The table below lists the refractive index and elastic constant C33 of 6 crystals of space group I-4m2. All values were calculated with PBE using the unnamed code.

```
crystal     long-wavelength refractive index  C33 (GPa)
CsGaF4                                   1.4         16
RbGaF4                                   1.4         21
KGaF4                                    1.4         25
Al3As2P                                  3.0        110
AlGa4P5                                  3.2        125
LuNbSiGeO8                               2.2        403
```

Of all the crystals listed, LuNbSiGeO8 has the highest elastic constant C33, at 403 GPa. The lowest elastic constant C33 belongs to CsGaF4, at 16 GPa. Crystals with a higher refractive index tend to have a higher elastic constant C33 as well. Al3As2P and LuNbSiGeO8 are one example that goes against this tendency. Al3As2P has the higher refractive index (3.0 against 2.2), but its elastic constant C33 is lower: 110 GPa against 403 GPa.